The table below lists the mean nearest-neighbour distance, minimum direct gap and density of 8 crystals that contain indium, as calculated with LAK in VASP 6.6.1. The mean atomic mass is included for reference. It is fixed by the formula and does not come from the calculations.

```
crystal    structure  mean nearest-neighbour distance (Å)  minimum direct gap (eV)  mean atomic mass (u)  density (g/cm³)
ScGaInN3        P3m1                                2.229                    2.355                 45.25              6.6
Ga2In3As5      I-4m2                                2.602                    0.376                 85.85              5.2
InAlSb2          R3m                                2.758                    0.678                 96.33              4.7
Ga3InP4        P-4m2                                2.421                    2.048                 55.99              4.2
LiInS2          R-3m                                2.671                    2.653                 46.47              4.0
AlGaIn2N4         Cm                                1.991                    1.424                 47.80              5.9
AlIn2As3       I-4m2                                2.594                    0.917                 80.23              4.8
AlIn3N4         P3m1                                2.069                    0.813                 53.43              6.0
```

Crystals with a higher density are generally found to have a smaller mean nearest-neighbour distance, although the trend is not followed in every case. Exceptions do occur. For ScGaInN3, a density of 6.6 g/cm³ is found together with a mean nearest-neighbour distance of 2.229 Å, and for AlGaIn2N4, a density of 5.9 g/cm³ together with a mean nearest-neighbour distance of 1.991 Å. Thus ScGaInN3 has the higher density, but its mean nearest-neighbour distance is larger. If the crystals that contain nitrogen are taken separately, 3 in number, their mean density is found to be 6.2 g/cm³, compared with 4.6 g/cm³ for the remainder. The density ranges from 4.0 g/cm³ for LiInS2 to 6.6 g/cm³ for ScGaInN3.